This memo covers 6 films with (110) faces. For each one the table gives the density of states near the Fermi level and work function, calculated with MS2 in GPAW 26.7.0. I did not relax the structures in this step. They had been relaxed with LDA beforehand.

```
crystal        crystal structure                    film  DOS within 0.2 eV of the Fermi level (states/eV per atom)  work function (eV)
HfC(110)               rock salt                   9.7 Å                                                        0.3                 3.5
NbAs2(110)                  C2/m                   9.3 Å                                                        0.4                 4.9
TaNbWC3(110)                I4mm                   4.4 Å                                                        0.4                 3.6
NbAlRu2(110)              P4/mmm                   6.5 Å                                                        0.7                 4.7
SrMgScCd(110)                  –  8 Å, Sr at the surface                                                        1.1                 3.2
Hf2Ta3(110)                 C2/m                   8.8 Å                                                        1.3                 4.1
```

Density of states near the Fermi level and work function do not appear to be related in any obvious way here.